### Calculated density of states near the Fermi level and Fermi velocity of crystals of two elements

The table gives density of states near the Fermi level and Fermi velocity for 7 crystals of two elements, calculated with HSE12s in the unnamed code. The structures used here were relaxed in advance at the r2SCAN level. Mean atomic mass is taken from the formula rather than calculated.

```
crystal   structure  mean atomic mass (u)  DOS within 0.2 eV of the Fermi level (states/eV per atom)  mean Fermi velocity (×10⁵ m/s)
VIr3     Cu3Au type                 156.9                                                       0.32                           7.083
V2In         I4/mmm                  72.2                                                       0.45                           5.371
NbS       NiAs type                  62.5                                                       0.54                           6.973
Rh2Ru          Immm                 102.3                                                       0.69                           6.245
Rh2Ir          Immm                 132.7                                                       0.77                           6.029
NiRh2          Immm                  88.2                                                       0.93                           3.734
PdRh2          Immm                 104.1                                                       1.17                           3.730
```

As a rule, though with exceptions, a crystal with a higher density of states near the Fermi level here has a lower Fermi velocity. Rh2Ru goes against this. Its density of states near the Fermi level is higher than that of V2In (0.69 states/eV per atom against 0.45 states/eV per atom), yet its Fermi velocity is higher (6.245 ×10⁵ m/s against 5.371 ×10⁵ m/s). Of the crystals listed, VIr3 has the highest Fermi velocity (7.083 ×10⁵ m/s). The lowest belongs to PdRh2 (3.730 ×10⁵ m/s).